# Point defects in crystals that contain aluminium compared by defect formation energy and outward shift of the neighbours

This table covers 13 point defects in crystals that contain aluminium and gives defect formation energy and outward shift of the neighbours for each. The values come from SevenNet-0 calculations run in SevenNet.

| crystal | crystal structure | defect | defect formation energy (eV) | mean outward shift of neighbours (Å) |
|---|---|---|---|---|
| AlAs | zinc blende | As vacancy, cell of 31 atoms | 3.3 | -0.470 |
| AlF3 | Cmcm | Al vacancy (site 1 of 2), cell of 23 atoms | 3.4 | -0.019 |
| Al3Ga2Sb5 | Imm2 | Al-on-Ga antisite, cell of 30 atoms | -0.1 | 0.000 |
| ZnAl3GaCdO8 | R3m | O vacancy (next to 3 Al and 1 Zn), cell of 27 atoms | 6.6 | -0.050 |
| ScZnAlO4 | R3m | O vacancy (next to 1 Al and 3 Zn), −3% biaxial strain in the (0001) plane, cell of 27 atoms | 4.1 | -0.127 |
| MgAl2O4 | Imma | Mg-on-Al antisite (4-fold site), cell of 28 atoms | 2.8 | 0.121 |
| Al3CuAg | P3m1 | Al vacancy (12-fold site), cell of 29 atoms | 0.1 | -0.099 |
| BaLaAl2Si2 | P6/mmm | Al vacancy, cell of 35 atoms | 0.8 | -0.471 |
| AlGaPt10P2 | Pmmm | Al-on-Pt antisite (site 4 of 4), cell of 28 atoms | -1.5 | 0.292 |
| GaAlP2 | I-42d | Ga-on-Al antisite, cell of 32 atoms | 0.5 | 0.013 |
| AlGaIn2N4 | I-4 | Al-on-In antisite (site 2 of 2), cell of 32 atoms | -2.6 | -0.197 |
| Al2In3P5 | R3m | Al vacancy (site 1 of 2), cell of 29 atoms | 3.6 | -0.235 |
| YSc2Al2N5 | R3m | Sc vacancy (site 1 of 2), cell of 39 atoms | 7.8 | 0.144 |

Outward shift of the neighbours and defect formation energy show no clear relation in this table. The outward shift of the neighbours of the Al-on-Pt antisite in AlGaPt10P2 is the largest here, at 0.292 Å. That of the Al vacancy in BaLaAl2Si2 is the smallest, at -0.471 Å. The defects are neutral. Their energies are for atoms exchanged with the pure elements.